The table below gives calculated defect formation energy and maximum shift of a host atom for 11 aluminium interstitials in crystals that contain aluminium, obtained with PET-OMat-S as implemented in UPET.

```json
[
  {"crystal": "AlInAsP", "crystal structure": "R3m", "defect": "Al interstitial, cell of 29 atoms", "defect formation energy (eV)": 2.421, "max. shift of a host atom (Å)": 0.60},
  {"crystal": "Al2GaIn2P5", "crystal structure": "Imm2", "defect": "Al interstitial, cell of 31 atoms", "defect formation energy (eV)": 2.812, "max. shift of a host atom (Å)": 0.16},
  {"crystal": "AlN", "crystal structure": "wurtzite", "defect": "Al interstitial, cell of 49 atoms", "defect formation energy (eV)": 8.335, "max. shift of a host atom (Å)": 0.84},
  {"crystal": "Al3AsP2", "crystal structure": "Cm", "defect": "Al interstitial, cell of 25 atoms", "defect formation energy (eV)": 3.357, "max. shift of a host atom (Å)": 0.23},
  {"crystal": "Mg2AlIn", "crystal structure": "P2/m", "defect": "Al interstitial, cell of 33 atoms", "defect formation energy (eV)": 0.940, "max. shift of a host atom (Å)": 0.80},
  {"crystal": "Al2SbP", "crystal structure": "P3m1", "defect": "Al interstitial, cell of 37 atoms", "defect formation energy (eV)": 2.004, "max. shift of a host atom (Å)": 0.16},
  {"crystal": "AlGa2As3", "crystal structure": "P-4m2", "defect": "Al interstitial, cell of 25 atoms", "defect formation energy (eV)": 2.604, "max. shift of a host atom (Å)": 1.83},
  {"crystal": "KAlSiO4", "crystal structure": "P6_3", "defect": "Al interstitial, cell of 43 atoms", "defect formation energy (eV)": 2.818, "max. shift of a host atom (Å)": 2.49},
  {"crystal": "AlAs", "crystal structure": "wurtzite", "defect": "Al interstitial, cell of 49 atoms", "defect formation energy (eV)": 3.538, "max. shift of a host atom (Å)": 0.11},
  {"crystal": "AlGaO3", "crystal structure": "R-3", "defect": "Al interstitial, cell of 41 atoms", "defect formation energy (eV)": 4.048, "max. shift of a host atom (Å)": 0.70},
  {"crystal": "Al", "crystal structure": "P6_3/mmc", "defect": "Al interstitial, cell of 37 atoms", "defect formation energy (eV)": 2.966, "max. shift of a host atom (Å)": 1.16}
]
```

At 2.49 Å, the maximum shift of a host atom of the Al interstitial in KAlSiO4 is the largest in the table, whereas that of the Al interstitial in AlAs, at 0.11 Å, is the smallest. Sorting by maximum shift of a host atom does not bring the values of defect formation energy into any recognisable order. Averaged over the 4 entries that contain phosphorus, the maximum shift of a host atom is 0.29 Å, compared with 1.13 Å for the rest.